## Data on crystals of space group I4mm: Fermi velocity and density of states near the Fermi level

The table below lists the Fermi velocity and density of states near the Fermi level of 6 crystals of space group I4mm, calculated with PBE in ABINIT. Before these calculations, all structures had been relaxed with PBEsol. From the formula alone follows the mean atomic mass, so this column is not a calculated result.

| crystal | mean Fermi velocity (×10⁵ m/s) | mean atomic mass (u) | DOS within 0.2 eV of the Fermi level (states/eV per atom) |
|---|---|---|---|
| AlCuRu | 2.9 | 63.9 | 0.981 |
| TiAlCu | 3.0 | 46.1 | 0.710 |
| AlWMo | 3.5 | 102.3 | 0.766 |
| AlNiCu | 6.6 | 49.7 | 0.442 |
| NbWMo | 8.2 | 124.2 | 0.420 |
| TaWMo | 8.3 | 153.6 | 0.373 |

Of all entries, AlCuRu has the highest density of states near the Fermi level (0.981 states/eV per atom) and TaWMo the lowest (0.373 states/eV per atom). On the whole, the density of states near the Fermi level runs against the Fermi velocity, with a higher Fermi velocity usually accompanied by a lower density of states near the Fermi level. One case against the tendency: AlWMo, with a higher Fermi velocity than TiAlCu (3.5 ×10⁵ m/s against 3.0 ×10⁵ m/s), has a density of states near the Fermi level of 0.766 states/eV per atom, which is higher than the 0.710 states/eV per atom of TiAlCu.